**Table of net spin moments per atom for crystals of four elements**

Listed here are 8 crystals of four elements with their net spin moments per atom. These are calculated values, obtained with PBEsol in VASP 6.6.1, not measurements. Before these calculations, the structures had been relaxed with another method, LDA. The mean atomic mass is given from the formula of each crystal. No calculation of the structure enters it.

```json
[
  {"crystal": "Sr2Cu3Cl2O4", "structure": "I4/mmm", "net moment per atom (μB)": 0.08, "mean atomic mass (u)": 45.52},
  {"crystal": "Sr3CdIrO6", "structure": "R-3c", "net moment per atom (μB)": 0.09, "mean atomic mass (u)": 60.32},
  {"crystal": "Ta2VWO8", "structure": "P2/m", "net moment per atom (μB)": 0.15, "mean atomic mass (u)": 60.39},
  {"crystal": "Cu2GeSnO6", "structure": "R3", "net moment per atom (μB)": 0.20, "mean atomic mass (u)": 41.44},
  {"crystal": "CsTiSeS", "structure": "Pmm2", "net moment per atom (μB)": 0.25, "mean atomic mass (u)": 72.95},
  {"crystal": "KTiSeS", "structure": "Pmm2", "net moment per atom (μB)": 0.25, "mean atomic mass (u)": 49.50},
  {"crystal": "GaFeAg2Te4", "structure": "I-4", "net moment per atom (μB)": 0.43, "mean atomic mass (u)": 106.46},
  {"crystal": "CoNiCuPt", "structure": "Pmmm", "net moment per atom (μB)": 0.66, "mean atomic mass (u)": 94.06}
]
```

Among these crystals the net spin moment per atom is largest for CoNiCuPt and smallest for Sr2Cu3Cl2O4, with values of 0.66 μB and 0.08 μB. Broadly, the mean atomic mass follows the net spin moment per atom: a larger net spin moment per atom mostly goes with a higher mean atomic mass. Compare Cu2GeSnO6 with Sr3CdIrO6: the net spin moment per atom of Cu2GeSnO6 is larger (0.20 μB against 0.09 μB), while its mean atomic mass is lower (41.44 u against 60.32 u). This runs against the tendency. Of the crystals listed, 4 contain oxygen. Their mean net spin moment per atom is 0.13 μB, while that of the others is 0.40 μB.